# Computed onset of strong absorption and extinction coefficient at 589 nm of crystals that contain molybdenum

The values of onset of strong absorption and extinction coefficient at 589 nm in the table come from r2SCAN (shifted to the HSE06 gap) calculations in VASP 6.6.1 on 6 crystals that contain molybdenum. The column for mean atomic mass follows directly from each formula and involves no calculation of the crystal.

<table>
<tr><th>crystal</th><th>structure</th><th>onset of absorption above 10 per μm (eV)</th><th>extinction coefficient at 589 nm</th><th>mean atomic mass (u)</th></tr>
<tr><td>Ta2MoO8</td><td>Cmm2</td><td>3.72</td><td>0.00</td><td>53.26</td></tr>
<tr><td>Nb2MoO8</td><td>Cmm2</td><td>3.77</td><td>0.00</td><td>37.25</td></tr>
<tr><td>V2MoO8</td><td>Cmm2</td><td>3.49</td><td>0.00</td><td>29.62</td></tr>
<tr><td>MoSi2</td><td>P6_222</td><td>1.68</td><td>1.40</td><td>50.71</td></tr>
<tr><td>Mo3Si4Ge2</td><td>C2</td><td>1.52</td><td>2.12</td><td>60.61</td></tr>
<tr><td>Mo3SiGe5</td><td>C2</td><td>1.23</td><td>2.86</td><td>75.45</td></tr>
</table>

Where the extinction coefficient at 589 nm is higher, the onset of strong absorption is usually lower. Splitting the table, we find a mean extinction coefficient at 589 nm of 0.00 for the 3 crystals that contain oxygen and of 2.13 for all others.